For 6 sheets that contain bromine, the band gap, density of states near the Fermi level and mean nearest-neighbour distance were calculated with PBE+D3(BJ) using GPAW, and the results are given below.

| crystal | form | band gap (eV) | DOS within 0.2 eV of the Fermi level (states/eV per atom) | mean nearest-neighbour distance (Å) |
|---|---|---|---|---|
| TaAsBr | 2 layers | 0.0 | 1.000 | 2.608 |
| VAsBr | parallel, As over a hollow | 0.0 | 0.613 | 2.511 |
| Y2C2IBr | single layer | 0.0 | 0.283 | 2.209 |
| CuBrCl | single layer | 0.0 | 0.945 | 2.329 |
| Fe2PBr | single layer | 0.0 | 0.610 | 2.370 |
| PtBrCl | parallel, Br over Br | 0.0 | 1.884 | 2.571 |

TaAsBr has the largest mean nearest-neighbour distance, 2.608 Å, while Y2C2IBr has the smallest, 2.209 Å. The mean nearest-neighbour distance and the density of states near the Fermi level tend to rise together: a larger mean nearest-neighbour distance usually goes with a higher density of states near the Fermi level. TaAsBr departs from this pattern relative to PtBrCl. Its mean nearest-neighbour distance is larger, 2.608 Å against 2.571 Å, while its density of states near the Fermi level is lower, 1.000 states/eV per atom against 1.884 states/eV per atom.